For 8 crystals that contain oxygen, we calculated the band gaps with HSE06, using the unnamed code. The results are collected in the table below. Unlike the other columns, the mean atomic mass is simply worked out from the formula.

```
crystal	structure	mean atomic mass (u)	band gap (eV)
Cd2SO	P4/mmm	68	1.1
PbTiO3	cubic perovskite	61	2.7
TeO2	P2_12_12_1	53	4.2
HgCr2O4	spinel	53	2.4
LaAlO3	cubic perovskite	43	4.8
GaAsO4	P3_121	35	5.4
MgO	wurtzite	20	5.2
SiO2	P4_32_12	20	7.5
```

- The largest band gap belongs to SiO2, at 7.5 eV. The smallest belongs to Cd2SO, at 1.1 eV.
- In most cases, the crystal with the larger band gap has the lower mean atomic mass.
- An example that does not fit is PbTiO3, whose band gap (2.7 eV) is larger than that of HgCr2O4 (2.4 eV), although its mean atomic mass (61 u) is higher than that of HgCr2O4 (53 u).